# Table: density of states near the Fermi level and lattice parameter a of crystals of the NiAs type

For 7 crystals of the NiAs type, the table lists density of states near the Fermi level and lattice parameter a. These are calculated values, obtained with r2SCAN in the unnamed code.

```
crystal  DOS within 0.2 eV of the Fermi level (states/eV per atom)  a (Å)
ZnSe                                                          0.08   3.78
AlP                                                           0.13   3.59
TiN                                                           0.38   2.97
PtSb                                                          0.44   4.18
PtAs                                                          0.48   3.88
InSn                                                          0.50   4.53
NiSn                                                          0.50   3.95
```

InSn has the largest lattice parameter a in the table, at 4.53 Å, and TiN the smallest, at 2.97 Å. Broadly, the larger the lattice parameter a, the higher the density of states near the Fermi level, though the rule is not strict. The trend breaks down for ZnSe and TiN. Although ZnSe has the larger lattice parameter a of the two (3.78 Å and 2.97 Å), its density of states near the Fermi level is lower than that of TiN (0.08 states/eV per atom and 0.38 states/eV per atom).